Results for point defects in crystals that contain scandium: calculated outward shift of the neighbours and maximum shift of a host atom

For each of 17 point defects in crystals that contain scandium, the outward shift of the neighbours and maximum shift of a host atom given in the table were obtained from MACE-MPA-0 calculations carried out with MACE.

| crystal | crystal structure | defect | mean outward shift of neighbours (Å) | max. shift of a host atom (Å) |
|---|---|---|---|---|
| ScNbGe2O8 | I-4 | O vacancy (site 2 of 2), cell of 23 atoms | −0.38 | 0.379 |
| ScInCdO4 | Imma | Sc-on-Cd antisite, cell of 28 atoms | −0.17 | 0.183 |
| Sc2InN3 | Immm | Sc-on-In antisite, +2.4% biaxial strain in the (001) plane, cell of 30 atoms | −0.05 | 0.075 |
| ScInN2 | C2/m | Sc vacancy (site 2 of 2), cell of 23 atoms | 0.16 | 0.162 |
| ScAgO2 | P6_3/mmc | Ag-on-Sc antisite, cell of 32 atoms | 0.10 | 0.102 |
| Sc3AlGa2N6 | Cm | Sc vacancy (site 1 of 3), cell of 35 atoms | 0.16 | 0.202 |
| ScGaCu2O4 | P-3m1 | Ga vacancy, cell of 31 atoms | 0.19 | 0.199 |
| Y2Sc4O9 | R3 | Sc vacancy (5-fold site), cell of 59 atoms | 0.38 | 1.275 |
| Sc2Te2Se | P-6m2 | Se-on-Te antisite, cell of 35 atoms | −0.14 | 0.507 |
| Sc3Ga2InN6 | Cm | Sc vacancy (site 2 of 3), cell of 23 atoms | 0.13 | 0.146 |
| ScAlMgO4 | R3m | Al vacancy, cell of 27 atoms | 0.26 | 0.810 |
| YSc3AlInAs6 | Pmm2 | As vacancy (site 3 of 6), cell of 23 atoms | −0.21 | 0.899 |
| Sc2SeC | R3m | Sc vacancy (3-fold site), cell of 27 atoms | 1.95 | 2.487 |
| CaScPt4 | F-43m | Sc-on-Pt antisite, cell of 24 atoms | −0.07 | 0.292 |
| ScCoTe | P-43m | Te-on-Sc antisite (10-fold site), cell of 24 atoms | −0.02 | 0.032 |
| ScTaB4 | Pmmm | Sc vacancy, −1.5% biaxial strain in the (001) plane, cell of 23 atoms | −0.01 | 0.029 |
| ScAl3C3 | P6_3/mmc | C vacancy (3-fold site), cell of 55 atoms | 0.10 | 0.159 |

The data do not indicate a systematic dependence of the outward shift of the neighbours on the maximum shift of a host atom. Among the crystals in the table, the Sc vacancy in Sc2SeC has the largest outward shift of the neighbours, at 1.95 Å, and the O vacancy in ScNbGe2O8 has the smallest outward shift of the neighbours, at −0.38 Å.